This table contains 17 crystals that contain rubidium with their transverse speed of sound, volume per atom, Poisson's ratio and shear modulus, calculated with PET-OMat-S in UPET.

| crystal | transverse speed of sound (km/s) | volume per atom (Å³) | Poisson's ratio | shear modulus (GPa) |
|---|---|---|---|---|
| CsRbSnBr6 (F-43m) | 0.983 | 38.571 | 0.2887 | 3.77 |
| Rb2WBr6 (Fm-3m) | 0.994 | 35.190 | 0.2924 | 4.32 |
| Rb2WI6 (Fm-3m) | 0.999 | 43.745 | 0.2660 | 4.70 |
| Rb2Bi3 (Fmmm) | 1.027 | 43.812 | 0.3403 | 6.37 |
| Cs2Rb2Au7Sn2 (R3m) | 1.138 | 32.443 | 0.3539 | 10.46 |
| Rb2WCl6 (Fm-3m) | 1.203 | 30.113 | 0.3125 | 5.03 |
| Rb4MoSe4 (P-43m) | 1.379 | 38.344 | 0.2801 | 6.89 |
| Rb4MoS4 (P-43m) | 1.546 | 34.430 | 0.2635 | 7.25 |
| CsRbCd2Br6 (Fm-3m) | 1.581 | 35.183 | 0.3106 | 10.89 |
| RbGeBr3 (cubic perovskite) | 1.689 | 34.731 | 0.2979 | 10.86 |
| CsRbAl2Cl6 (F-43m) | 1.773 | 29.305 | 0.3186 | 8.64 |
| RbBiSe2 (R-3m) | 1.793 | 33.040 | 0.2561 | 18.28 |
| RbSr3AsSe2 (P4/mmm) | 2.045 | 37.667 | 0.2684 | 15.31 |
| RbKCd2F6 (Fm-3m) | 2.266 | 18.051 | 0.3243 | 21.88 |
| CsRbLa2Si8 (C2) | 2.345 | 24.314 | 0.3136 | 22.57 |
| RbKCo2F6 (Fm-3m) | 2.835 | 14.323 | 0.2904 | 33.22 |
| RbBiO3 (cubic perovskite) | 3.038 | 16.334 | 0.1899 | 64.24 |

A higher shear modulus mostly goes with a higher transverse speed of sound. Cs2Rb2Au7Sn2 departs from the tendency relative to Rb4MoSe4: shear modulus 10.46 GPa against 6.89 GPa, transverse speed of sound 1.138 km/s against 1.379 km/s. Its transverse speed of sound is thus lower although its shear modulus is higher. The 3 crystals that contain tungsten have a mean transverse speed of sound of 1.065 km/s. For the others, the mean is 1.817 km/s.